### Calculated values of minimum direct gap, formation energy and effective hole mass: crystals of space group Imm2

This entry collects minimum direct gap, formation energy and effective hole mass for 19 crystals of space group Imm2. The values come from r2SCAN calculations carried out in VASP 6.6.1.

```
crystal      minimum direct gap (eV)  formation energy (eV/atom)  hole mass (mₑ)
Zn2BeS3                        3.523                       −1.05           0.482
AlGaTeS2                       2.509                       −0.87           1.681
Al2GaP3                        2.226                       −0.67           0.319
As3N5                          2.095                        0.59           1.388
SrSn6N8                        2.056                        0.04           2.076
B3AsP2                         2.054                       −0.36           0.261
YAl3InN5                       2.007                       −1.08           0.492
YAlGaN3                        1.984                       −1.04           0.477
Al3Ga2As4P                     1.673                       −0.57           0.232
Ga2BP3                         1.443                       −0.37           0.245
Ga3As2P                        1.363                       −0.48           0.158
Ga3Sb2As5                      1.331                       −0.21           0.350
Si4SnC5                        1.330                       −0.09           0.577
YGa3InN5                       1.277                       −0.42           0.541
Al2GaSbP2                      1.076                       −0.47           0.257
Zn2HgSe2S                      0.848                       −0.64           0.222
Sc2GeTe2Se2                    0.716                       −1.12           0.535
Al2B3As2P3                     0.477                       −0.23           0.275
SnPb2Te2Se                     0.442                       −0.47           0.092
```

The formation energy and the effective hole mass do not appear to be related in any consistent way here.